Calculated values of density, formation energy, volume per atom and minimum direct gap across crystals of three elements

The table that follows reports the density, formation energy, volume per atom and minimum direct gap of 9 crystals of three elements, each calculated with PBEsol in the unnamed plane-wave code.

\begin{tabular}{lrrrrr}
\hline
crystal & structure & density (g/cm³) & formation energy (eV/atom) & volume per atom (Å³) & minimum direct gap (eV) \\
\hline
MgSiO3 & Pnma & 4.07 & -2.742 & 8.188 & 5.890 \\
Si2CO6 & C2 & 2.93 & -2.206 & 10.322 & 6.311 \\
TaGaO4 & P2/c & 8.21 & -2.502 & 10.607 & 3.676 \\
Sc2GaN3 & P-6m2 & 4.48 & -1.337 & 12.446 & 0.838 \\
ZrGeO4 & C2/m & 4.87 & -2.523 & 12.949 & 3.759 \\
Sn2Sb2O7 & Fd-3m & 6.77 & -1.428 & 13.215 & 2.261 \\
YCuS2 & Pnma & 4.62 & -1.394 & 19.458 & 1.018 \\
ZrHf3S8 & Amm2 & 6.17 & -1.381 & 19.823 & 0.675 \\
SrSnS2 & P2\_1/c & 4.41 & -1.361 & 25.440 & 1.143 \\
\hline
\end{tabular}

In general, the minimum direct gap is smaller where the volume per atom is larger, although the trend is not strict. The trend does not hold for Sn2Sb2O7 and Sc2GaN3. Although the volume per atom of Sn2Sb2O7, 13.215 Å³, is larger than that of Sc2GaN3, 12.446 Å³, its minimum direct gap is larger, at 2.261 eV against 0.838 eV. The values of the volume per atom span from 8.188 Å³, found for MgSiO3, to 25.440 Å³, found for SrSnS2.